**Poisson's ratio, minimum optical phonon frequency, Young's modulus and longitudinal speed of sound across crystals of space group Cmm2**

Here we collect 10 crystals of space group Cmm2. For each, the Poisson's ratio, minimum optical phonon frequency, Young's modulus and longitudinal speed of sound were calculated with PET-OMat-S, using UPET.

| crystal | Poisson's ratio | min. optical phonon at Γ (cm⁻¹) | Young's modulus (GPa) | longitudinal speed of sound (km/s) |
|---|---|---|---|---|
| MnCo7 | 0.142 | 140.11 | 214.6 | 5.0 |
| ZrFe3Mo3Si6 | 0.270 | 94.43 | 237.6 | 6.8 |
| Si5GePb2 | 0.271 | 39.23 | 76.8 | 4.3 |
| KEuCu5Pd5 | 0.301 | 43.11 | 110.3 | 4.2 |
| KEuZn5Pd5 | 0.301 | 47.99 | 93.3 | 4.0 |
| VIr2RuO8 | 0.311 | 169.44 | 263.3 | 6.5 |
| Ta2W3Mo | 0.332 | 57.31 | 248.6 | 4.7 |
| Nb3W4Mo | 0.338 | 43.13 | 225.9 | 5.0 |
| TaNbWMo3 | 0.340 | 59.60 | 224.6 | 5.3 |
| TaNbAlMo3 | 0.362 | 43.48 | 163.0 | 5.3 |

Among these crystals, VIr2RuO8 has the highest minimum optical phonon frequency, at 169.44 cm⁻¹, and Si5GePb2 the lowest minimum optical phonon frequency, at 39.23 cm⁻¹. There is a general tendency for the minimum optical phonon frequency to be higher in crystals whose Young's modulus is higher. Not every pair follows this. Although Ta2W3Mo has a higher Young's modulus than MnCo7 (248.6 GPa against 214.6 GPa), its minimum optical phonon frequency is lower (57.31 cm⁻¹ against 140.11 cm⁻¹). Nb3W4Mo and KEuZn5Pd5 form a further exception. The Young's modulus of Nb3W4Mo is higher (225.9 GPa against 93.3 GPa for KEuZn5Pd5), while the minimum optical phonon frequency of Nb3W4Mo is lower, with 43.13 cm⁻¹ against 47.99 cm⁻¹. These calculations are silent on whether the crystals can be made in practice. Several of them may exist only on paper.